# Maximum gap near the Fermi level and maximum atomic spin moment across point defects in crystals that contain carbon

The table below gives maximum gap near the Fermi level and maximum atomic spin moment for 10 point defects in crystals that contain carbon, all calculated with r2SCAN using VASP.

```
crystal,crystal structure,defect,max. gap near the Fermi level (eV),max. spin moment of an atom (μB)
ZrSiC2,P3m1,"V-doped, cell of 32 atoms",1.19,0.11
B4C,R-3m,"B vacancy (next to 6 B), cell of 59 atoms",0.38,0.12
Si6GeC5,P31m,5.56% Bi,0.61,0.15
Si4GeSnC4,I-4,"Ga-doped, cell of 40 atoms",0.90,0.16
CuBC4N4,P-43m,"Al-doped, cell of 40 atoms",2.39,0.17
K2CO3,C2/c,8.33% B,4.22,0.29
SiC,R3m,3.12% Li,0.44,0.35
SiCO4,I4_1md,12.5% Ga,3.95,0.38
GeC,P3m1,20% Sb,0.74,0.42
Si5SnC6,C2,"C interstitial, cell of 37 atoms",0.92,0.43
```

Maximum gap near the Fermi level ranges from 0.38 eV for the B vacancy in B4C up to 4.22 eV for K2CO3 with 8.33% B. In this set, maximum gap near the Fermi level and maximum atomic spin moment do not seem to be related in any clear way.